For 11 point defects in crystals that contain oxygen, the change in volume per atom, distance to the site's neighbours and maximum atomic spin moment were calculated with r2SCAN+D3(BJ)-ATM using the unnamed plane-wave code. The results are given in the table below.

```
crystal,crystal structure,defect,change in volume (%),mean distance to neighbours (Å),max. spin moment of an atom (μB)
SnO2,rutile,12.5% P,13.3,2.4066,0.6
Ta2O5,C2/c,"Na-doped, cell of 28 atoms",3.7,2.2395,1.3
Ba2SnO4,I4/mmm,"Bi-doped, cell of 35 atoms",2.5,2.1973,0.2
MgZn2O3,Pmm2,6.25% Ag,1.2,2.2039,0.3
MgO,rock salt,"Rh-doped, cell of 54 atoms",0.8,2.1800,0.7
ThO2,I4/mmm,"F-doped, −2% biaxial strain in the (001) plane, cell of 24 atoms",0.5,2.4671,0.0
Y2O3,Ia-3,"H-doped, cell of 40 atoms",0.2,2.3540,0.1
HfO2,P4_2/nmc,"V-doped, cell of 48 atoms",0.2,1.8261,0.8
Ga2O3,C2/m,"Be-doped, cell of 40 atoms",-1.7,1.6822,0.7
InAgO2,R-3m,"Zn-doped, cell of 28 atoms",-2.5,2.1203,0.1
In2Ge2O7,C2/m,"B-doped, cell of 33 atoms",-3.5,1.4841,0.4
```

The distance to the site's neighbours was largest for F-doped ThO2 (2.4671 Å) and smallest for B-doped In2Ge2O7 (1.4841 Å). The distance to the site's neighbours tended to be larger where the change in volume per atom was larger, with some exceptions. The trend was broken by Na-doped Ta2O5 and F-doped ThO2: although the change in volume per atom was larger for Na-doped Ta2O5 (3.7 %) than for F-doped ThO2 (0.5 %), the distance to the site's neighbours of Na-doped Ta2O5 was smaller, at 2.2395 Å against 2.4671 Å. Bi-doped Ba2SnO4 and H-doped Y2O3 were also an exception: Bi-doped Ba2SnO4 had the larger change in volume per atom (2.5 % against 0.2 %), yet its distance to the site's neighbours was smaller than that of H-doped Y2O3 (2.1973 Å against 2.3540 Å).